The following table gives calculated values for 14 crystals that contain niobium: the elastic constant C44, Young's modulus and Drude plasma energy, obtained with PBEsol in VASP 6.6.1.

| crystal | structure | C44 (GPa) | Young's modulus (GPa) | Drude plasma energy (eV) |
|---|---|---|---|---|
| Nb2CN | P4/mmm | 146.05 | 479 | 8.499 |
| NbIrRu2 | P4/mmm | 228.53 | 426 | 7.353 |
| HfNb2CN2 | P-3m1 | 220.47 | 444 | 7.237 |
| Nb2W3 | R-3m | 116.11 | 277 | 6.964 |
| Zr2NbCN2 | P3m1 | 207.64 | 436 | 6.471 |
| NbRh3 | Cu3Au type | 202.69 | 416 | 5.741 |
| Nb2CuRu | P4/mmm | 75.03 | 149 | 4.961 |
| TaNbN2 | P-3m1 | 284.50 | 512 | 4.568 |
| NbW2CN2 | P3m1 | 194.95 | 557 | 4.353 |
| Nb2VCN2 | P-6m2 | 171.52 | 487 | 3.734 |
| NbGaN2 | P3m1 | 39.40 | 166 | 3.671 |
| TiNbB | P3m1 | 45.54 | 173 | 3.469 |
| NbP | WC type | 199.22 | 301 | 2.273 |
| NbN | WC type | 234.61 | 559 | 1.655 |

The highest Drude plasma energy belongs to Nb2CN, at 8.499 eV. The lowest Drude plasma energy belongs to NbN, at 1.655 eV. Sorting the crystals by elastic constant C44 leaves the Drude plasma energy without any clear order, so the two appear unrelated in this set. The elastic constant C44 of NbRh3 (202.69 GPa) is close to that of NbP (199.22 GPa). Their Drude plasma energy, however, differs clearly, at 5.741 eV against 2.273 eV.